**Calculated formation energy and Poisson's ratio for crystals that contain germanium**

Below are the calculated formation energy and Poisson's ratio of 15 crystals that contain germanium. The calculations used r2SCAN as implemented in the unnamed plane-wave code.

| crystal | structure | formation energy (eV/atom) | Poisson's ratio |
|---|---|---|---|
| Ca2SiGeO6 | Fm-3m | −2.7513 | 0.22 |
| GeSnPb4 | P3m1 | 0.1903 | 0.32 |
| ThRu2Ge2 | I4/mmm | −0.7466 | 0.29 |
| Ca3GeAs | Pm-3m | −0.6267 | 0.25 |
| BaAlGe | P-6m2 | −0.5736 | 0.19 |
| GeSnO4 | P-42_1m | −1.8030 | 0.28 |
| Si3Ge3N8 | C2 | −0.6425 | 0.26 |
| SiGe6Sn5 | P31m | 0.0531 | 0.23 |
| LaIrGe | I4_1md | −0.9369 | 0.39 |
| Ti3AlGe | Pm-3m | 0.2274 | 0.31 |
| V2Mo2Si7Ge | Cm | −0.3778 | 0.18 |
| SiGe6Sn4C | Cm | 0.2521 | 0.23 |
| GeSnO4 | Cmmm | −1.7930 | 0.28 |
| V6GeSn | Pm-3 | −0.2252 | 0.47 |
| RuGe | CsCl type | −0.2156 | 0.35 |

In Poisson's ratio, the table spans from V2Mo2Si7Ge, at 0.18, up to V6GeSn, at 0.47. The formation energy and the Poisson's ratio vary largely independently of one another across the table. Averaged over the 5 crystals that contain silicon, the Poisson's ratio is 0.22, while the remaining crystals average 0.31.